# Sheets that contain indium: energy above the bulk and band gap

This table covers 8 sheets that contain indium. For each crystal it gives energy above the bulk and band gap. The values come from vdW-DF-cx calculations run in SIESTA.

```
crystal,form,energy above the bulk (J/m²),band gap (eV)
InSe,single layer,0.30,1.7
GaInSe2,single layer,0.25,1.6
In4TeSeS2,single layer,0.29,1.5
InTe,2 layers,0.29,1.0
MgIn2Se4,2 layers,0.29,0.5
In2BiSb,4 layers,0.80,0.0
In2Te3,2 layers,0.43,0.0
Zn2In2S5,2 layers,0.93,0.0
```

The energy above the bulk is highest for Zn2In2S5 (0.93 J/m²) and lowest for GaInSe2 (0.25 J/m²). Crystals with a larger band gap mostly have a lower energy above the bulk. Compare InSe with In4TeSeS2. The band gap is 1.7 eV for InSe and 1.5 eV for In4TeSeS2, so it is larger for InSe. The energy above the bulk is 0.30 J/m² for InSe and 0.29 J/m² for In4TeSeS2, which is higher for InSe. Averaged over the 4 crystals that contain selenium, the energy above the bulk is 0.28 J/m². Averaged over the others, it is 0.61 J/m².